## Calculated linear thermal expansion coefficient at 300 K, Young's modulus and elastic constant C12 for crystals of two elements

This memo covers 16 crystals of two elements. For each one the table gives linear thermal expansion coefficient at 300 K, Young's modulus and elastic constant C12, as calculated with PBEsol in VASP 6.6.1.

\begin{tabular}{lrrrr}
\hline
crystal & structure & linear thermal expansion at 300 K (×10⁻⁶/K) & Young's modulus (GPa) & C12 (GPa) \\
\hline
NbMo2 & I4/mmm & 5 & 276.8 & 154 \\
V3As & Pm-3n & 7 & 296.0 & 123 \\
TiGa & P4/mmm & 11 & 188.6 & 73 \\
BaSe & rock salt & 14 & 57.6 & 14 \\
Al3Ni2 & P-3m1 & 10 & 227.6 & 94 \\
FeS2 & Pa-3 & 7 & 356.7 & 46 \\
Al3Ag & P4/mmm & 19 & 107.7 & 67 \\
CrSi2 & P6\_422 & 8 & 396.9 & 74 \\
ZnS & P6\_3mc & 6 & 90.2 & 60 \\
LuRh2 & cubic Laves & 9 & 210.1 & 145 \\
PdTe & NiAs type & 12 & 66.8 & 115 \\
ScCu2 & I4/mmm & 14 & 126.1 & 106 \\
CaPd5 & P6/mmm & 10 & 158.5 & 94 \\
LuAl3 & Cu3Au type & 13 & 164.8 & 42 \\
LaI3 & P6\_3/m & 22 & 33.2 & 13 \\
Al3Ag & R-3m & 18 & 91.5 & 64 \\
\hline
\end{tabular}

The Young's modulus is highest for CrSi2, at 396.9 GPa, and lowest for LaI3, at 33.2 GPa. Sorting by Young's modulus mostly sorts by linear thermal expansion coefficient at 300 K in reverse: crystals with a higher Young's modulus generally show a smaller linear thermal expansion coefficient at 300 K. TiGa goes against this: its Young's modulus is higher than that of ZnS (188.6 GPa against 90.2 GPa), yet its linear thermal expansion coefficient at 300 K is larger (11 ×10⁻⁶/K against 6 ×10⁻⁶/K). Look at ZnS and Al3Ag (R-3m): with Young's modulus at 90.2 GPa and 91.5 GPa they are close, yet the linear thermal expansion coefficient at 300 K is 6 ×10⁻⁶/K for one and 18 ×10⁻⁶/K for the other.